For 7 crystals of space group P4/mbm that contain palladium, the lattice parameter a and formation energy given below were obtained from r2SCAN calculations carried out in VASP 6.6.1.

| crystal | a (Å) | formation energy (eV/atom) |
|---|---|---|
| NiPdB | 5.202 | -0.1279 |
| Lu2Pd2Si | 7.235 | -0.7896 |
| Lu2Pd2Sn | 7.590 | -0.9515 |
| Lu2CdPd2 | 7.616 | -0.8156 |
| Lu2Pd2Pb | 7.716 | -0.8716 |
| Y2Pd2Pb | 7.784 | -0.9203 |
| Cs3PdF5 | 7.864 | -2.5090 |

Among these crystals, Cs3PdF5 has the largest lattice parameter a (7.864 Å) and NiPdB the smallest lattice parameter a (5.202 Å). A higher formation energy is, for most entries, accompanied by a smaller lattice parameter a. Lu2Pd2Pb and Lu2Pd2Sn run counter to this tendency. With -0.8716 eV/atom, Lu2Pd2Pb has a higher formation energy than Lu2Pd2Sn with -0.9515 eV/atom, but a larger lattice parameter a: 7.716 Å compared with 7.590 Å.